### Computed distance to the site's neighbours and change in volume per atom of point defects in crystals that contain silicon

For 12 point defects in crystals that contain silicon, I calculated the distance to the site's neighbours and change in volume per atom with MACE-MPA-0 in MACE, and the results are in the table below.

| crystal | crystal structure | defect | mean distance to neighbours (Å) | change in volume (%) |
|---|---|---|---|---|
| SiO2 | P1 | 6.25% N | 1.639 | 1.7 |
| SiC | R3m | 12.5% Ga | 2.004 | 2.3 |
| Ge2SiN4 | I-42d | In-doped, cell of 28 atoms | 2.125 | 2.8 |
| SiSn | Cm | N-doped, cell of 32 atoms | 2.226 | -4.6 |
| Si | C2/m | P-doped, cell of 32 atoms | 2.390 | -0.5 |
| MgCu2SiS4 | Pmn2_1 | As-doped, cell of 32 atoms | 2.391 | 1.1 |
| SiGe | P2_1/m | 6.25% Ga, −1.2% biaxial strain in the (001) plane | 2.414 | 0.3 |
| Si7Ge | P-42m | Ga-doped, +2.4% biaxial strain in the (001) plane, cell of 32 atoms | 2.420 | 0.4 |
| Si2Ge2C | R3m | Al-doped, cell of 30 atoms | 2.448 | -1.2 |
| CoMoSi | half-Heusler | Al-doped, cell of 24 atoms | 2.518 | 1.6 |
| Si2Ge5Sn | Cm | 10% In | 2.639 | 3.1 |
| CdCuAgSiTe4 | I-4 | 20% Pb | 3.105 | 3.1 |

The distance to the site's neighbours and the change in volume per atom don't seem to be related in any clear way here. In terms of distance to the site's neighbours, the range runs from 1.639 Å for SiO2 with 6.25% N up to 3.105 Å for CdCuAgSiTe4 with 20% Pb.